The table summarizes the ionisation energy and electron affinity computed for 10 sheets that contain sulfur, using the PBEsol method as implemented in GPAW. Structural relaxation was performed separately, using PBE, before the properties were computed.

| crystal | ionisation energy (eV) | electron affinity (eV) |
|---|---|---|
| ZrSnS4 | 6.57 | 6.44 |
| HfSnSeS3 | 6.44 | 6.26 |
| ZrSeS | 5.84 | 5.43 |
| MoS3 | 6.51 | 5.39 |
| ZrS2 | 6.46 | 5.35 |
| In6TeSe3S2 | 5.96 | 4.61 |
| WMoS4 | 5.89 | 4.19 |
| GaS | 6.25 | 3.91 |
| As4SeS5 | 5.69 | 3.45 |
| PbS | 4.31 | 2.92 |

The highest ionisation energy is found for ZrSnS4 (6.57 eV), the lowest for PbS (4.31 eV). A broad positive correlation between ionisation energy and electron affinity is observed, with a higher ionisation energy mostly going together with a larger electron affinity. One counterexample is found in GaS, whose ionisation energy is higher than that of ZrSeS (6.25 eV against 5.84 eV) while its electron affinity is smaller (3.91 eV against 5.43 eV).